## Results on density and volume per atom for crystals of two elements

This report covers 10 crystals of two elements. Their density and volume per atom were obtained from RPBE+D4 calculations carried out in VASP and are given in the following table. The mean atomic mass is given by the composition and is therefore independent of the calculations reported here.

```
crystal   structure  mean atomic mass (u)  density (g/cm³)  volume per atom (Å³)
TaAs         I4_1md                127.94             12.4                  17.2
FePt         P4/mmm                125.46             15.3                  13.6
TaSe2     CdI2 type                112.96              9.0                  20.8
Cu3Au    Cu3Au type                 96.90             12.5                  12.9
TaC       rock salt                 96.48             14.5                  11.1
TiSe2     CdI2 type                 68.60              5.6                  20.5
Mg3Sb2        P-3m1                 63.29              4.2                  25.3
TiCo      CsCl type                 53.40              6.8                  13.0
GaP        wurtzite                 50.35              4.3                  19.6
NaCl      rock salt                 29.22              2.1                  23.4
```

The values of volume per atom are bounded by those of Mg3Sb2 and TaC, at 25.3 Å³ and 11.1 Å³ respectively. Where the volume per atom is larger, the density is usually lower. One departure from the trend concerns TaAs and TiCo. With a volume per atom of 17.2 Å³, TaAs lies above TiCo at 13.0 Å³, but its density, 12.4 g/cm³, is higher than that of TiCo, 6.8 g/cm³. Since density is the mean atomic mass divided by the volume per atom, the greater mean atomic mass of TaAs (127.94 u, against 53.40 u for TiCo) more than offsets its larger volume per atom and makes it the denser crystal. Likewise, FePt has a larger volume per atom than Cu3Au (13.6 Å³ and 12.9 Å³, respectively), while the density of FePt, 15.3 g/cm³, is higher than the value of 12.5 g/cm³ found for Cu3Au. The atoms of FePt occupy more volume than those of Cu3Au. They are, however, heavier on average (125.46 u against 96.90 u), and this accounts for the greater density of FePt. An almost identical volume per atom, 12.9 Å³ for Cu3Au and 13.0 Å³ for TiCo, does not lead to a similar density. The values are 12.5 g/cm³ and 6.8 g/cm³.